This file covers 14 films with (11-20) faces. Their ionisation energy, electron affinity, band gap and surface energy are results of calculations with PBE in GPAW, not measured values.

| crystal | crystal structure | film | ionisation energy (eV) | electron affinity (eV) | band gap (eV) | surface energy (J/m²) |
|---|---|---|---|---|---|---|
| Li2NbBiO6(11-20) | R-3 | 10.5 Å | 7.08 | 6.4 | 0.728 | 0.9 |
| LaTiTaO6(11-20) | P312 | 10.5 Å | 6.72 | 3.8 | 2.882 | 0.9 |
| Zn2CdSe3(11-20) | P3m1 | 8.3 Å | 5.74 | 4.1 | 1.611 | 0.3 |
| CdHgTeSe(11-20) | P3m1 | 4.5 Å | 5.51 | 3.7 | 1.820 | 0.1 |
| SiC(11-20) | P-6m2 | 7.7 Å | 5.24 | 4.3 | 0.900 | 1.7 |
| In3Sb2P(11-20) | P3m1 | 4.5 Å | 5.00 | 3.7 | 1.289 | 0.3 |
| Al2InSb2As(11-20) | P3m1 | 6.6 Å | 4.95 | 4.7 | 0.271 | 0.5 |
| NaBiS2(11-20) | R-3m | 8.1 Å | 4.84 | 3.0 | 1.871 | 0.3 |
| LuYO3(11-20) | P3m1 | 3.6 Å | 4.72 | 2.0 | 2.713 | 1.2 |
| CaCd2As2(11-20) | P-3m1 | 8.9 Å | 4.26 | 3.9 | 0.391 | 0.6 |
| TiSiC2(11-20) | P3m1 | 8.0 Å | 4.11 | 3.4 | 0.699 | 1.9 |
| Li3As(11-20) | P6/mmm | 9.0 Å | 4.04 | 2.9 | 1.146 | 0.5 |
| Ba2SO(11-20) | P3m1 | 4.6 Å | 3.78 | 1.7 | 2.121 | 0.2 |
| K2Sn2SbAs(11-20) | P3m1 | 4.3 Å | 3.14 | 2.5 | 0.675 | 0.3 |

Across the table, the ionisation energy mostly rises with the electron affinity, though not in every case. Al2InSb2As(11-20) and LaTiTaO6(11-20) run against the tendency: with an electron affinity of 4.7 eV against 3.8 eV, Al2InSb2As(11-20) has the larger electron affinity, whereas its ionisation energy, 4.95 eV against 6.72 eV, is lower. A further exception concerns CaCd2As2(11-20) and CdHgTeSe(11-20). CaCd2As2(11-20) has the larger electron affinity (3.9 eV against 3.7 eV), yet its ionisation energy is lower (4.26 eV against 5.51 eV). Li2NbBiO6(11-20) shows the largest electron affinity in the set, 6.4 eV, while Ba2SO(11-20) shows the smallest, 1.7 eV.